The degree of spin polarisation near the Fermi level, density of states near the Fermi level and maximum atomic spin moment of crystals of three elements

The table below lists the degree of spin polarisation near the Fermi level, density of states near the Fermi level and maximum atomic spin moment of 17 crystals of three elements, all calculated with BLYP in SIESTA 5.4.2. Structural relaxation was carried out earlier with PBE and not repeated for these calculations.

| crystal | structure | degree of spin polarisation (%) | DOS within 0.2 eV of the Fermi level (states/eV per atom) | max. spin moment of an atom (μB) |
|---|---|---|---|---|
| MnFePt6 | P4/mmm | 0.9 | 0.85 | 3.929 |
| MnFeNi6 | P4/mmm | 40.1 | 0.72 | 3.391 |
| Zr3Hf4Mn | Pmm2 | 6.9 | 1.00 | 3.291 |
| Fe2CoPd | R3m | 66.5 | 0.89 | 2.843 |
| Fe2CoPt | R3m | 60.8 | 0.88 | 2.832 |
| Cr2SbAs | P-6m2 | 36.0 | 0.62 | 2.779 |
| FeCo2Ni | I4/mmm | 69.0 | 0.98 | 2.568 |
| CrCo2Si | Heusler | 99.3 | 0.55 | 2.021 |
| CoNi2Pd | F-43m | 78.2 | 1.38 | 1.962 |
| Co5NiPd | Cm | 74.2 | 1.11 | 1.730 |
| Co2NiAg | I4/mmm | 77.3 | 1.34 | 1.703 |
| InCo4Ge | P-6m2 | 65.3 | 1.75 | 1.301 |
| Fe3CoB4 | Pm | 69.4 | 0.69 | 1.295 |
| TiAlAs2 | P-4m2 | 88.9 | 0.86 | 0.873 |
| CoNi2Mo | F-43m | 20.9 | 1.16 | 0.699 |
| ScHfCo2 | Heusler | 23.4 | 0.56 | 0.661 |
| CoNiGe | P3m1 | 17.3 | 0.78 | 0.488 |

For the maximum atomic spin moment, the extremes are MnFePt6 (3.929 μB) and CoNiGe (0.488 μB), the former being the largest and the latter the smallest. In this table there is no clear relation between the degree of spin polarisation near the Fermi level and the maximum atomic spin moment. Although Fe2CoPd and InCo4Ge are almost matched in degree of spin polarisation near the Fermi level (66.5 % versus 65.3 %), they are well apart in maximum atomic spin moment (2.843 μB versus 1.301 μB). The 3 crystals that contain manganese have a mean maximum atomic spin moment of 3.537 μB, the others a mean of 1.697 μB.